# Density and density of states near the Fermi level of crystals that contain tellurium

The table lists density and density of states near the Fermi level for 17 crystals that contain tellurium. All values were calculated with PBEsol in GPAW 26.7.0.

```json
[
  {"crystal": "In2TeS2", "structure": "I4/mmm", "density (g/cm³)": 6.12, "DOS within 0.2 eV of the Fermi level (states/eV per atom)": 0.8},
  {"crystal": "Tl2NiPbTe4", "structure": "I-42m", "density (g/cm³)": 8.75, "DOS within 0.2 eV of the Fermi level (states/eV per atom)": 0.7},
  {"crystal": "NiCuTe2", "structure": "R-3m", "density (g/cm³)": 8.40, "DOS within 0.2 eV of the Fermi level (states/eV per atom)": 0.6},
  {"crystal": "RhTe", "structure": "wurtzite", "density (g/cm³)": 8.47, "DOS within 0.2 eV of the Fermi level (states/eV per atom)": 0.6},
  {"crystal": "AuSbTe2", "structure": "R3m", "density (g/cm³)": 9.06, "DOS within 0.2 eV of the Fermi level (states/eV per atom)": 0.6},
  {"crystal": "PtTe", "structure": "NiAs type", "density (g/cm³)": 12.57, "DOS within 0.2 eV of the Fermi level (states/eV per atom)": 0.6},
  {"crystal": "YSbTeSe", "structure": "R3m", "density (g/cm³)": 6.11, "DOS within 0.2 eV of the Fermi level (states/eV per atom)": 0.5},
  {"crystal": "CaMn2Te3", "structure": "P-3m1", "density (g/cm³)": 5.80, "DOS within 0.2 eV of the Fermi level (states/eV per atom)": 0.4},
  {"crystal": "ScPb2PTe6", "structure": "Fm-3m", "density (g/cm³)": 6.82, "DOS within 0.2 eV of the Fermi level (states/eV per atom)": 0.4},
  {"crystal": "Ga2In2Te3Se", "structure": "Pmm2", "density (g/cm³)": 6.72, "DOS within 0.2 eV of the Fermi level (states/eV per atom)": 0.4},
  {"crystal": "CdSiTeC", "structure": "P3m1", "density (g/cm³)": 5.38, "DOS within 0.2 eV of the Fermi level (states/eV per atom)": 0.3},
  {"crystal": "NaAuB2Te4", "structure": "I422", "density (g/cm³)": 7.06, "DOS within 0.2 eV of the Fermi level (states/eV per atom)": 0.2},
  {"crystal": "AlAuTeSe", "structure": "P4mm", "density (g/cm³)": 8.23, "DOS within 0.2 eV of the Fermi level (states/eV per atom)": 0.2},
  {"crystal": "YGaTe2H2", "structure": "Pmm2", "density (g/cm³)": 6.10, "DOS within 0.2 eV of the Fermi level (states/eV per atom)": 0.2},
  {"crystal": "BeTe", "structure": "NiAs type", "density (g/cm³)": 6.06, "DOS within 0.2 eV of the Fermi level (states/eV per atom)": 0.2},
  {"crystal": "Cd2Sn2TeS3", "structure": "P3m1", "density (g/cm³)": 4.95, "DOS within 0.2 eV of the Fermi level (states/eV per atom)": 0.1},
  {"crystal": "KAlTeS", "structure": "Pmm2", "density (g/cm³)": 2.97, "DOS within 0.2 eV of the Fermi level (states/eV per atom)": 0.0}
]
```

At 12.57 g/cm³, the density of PtTe is the highest in the table. The lowest is that of KAlTeS, at 2.97 g/cm³. A tendency is seen: as the density of states near the Fermi level rises, the density mostly rises with it.

Against this trend, the density of YSbTeSe (6.11 g/cm³) is lower than that of AlAuTeSe (8.23 g/cm³), even though the density of states near the Fermi level of YSbTeSe (0.5 states/eV per atom) is higher than that of AlAuTeSe (0.2 states/eV per atom). The mean density is 4.68 g/cm³ for the 3 crystals that contain sulfur and 7.54 g/cm³ for all others.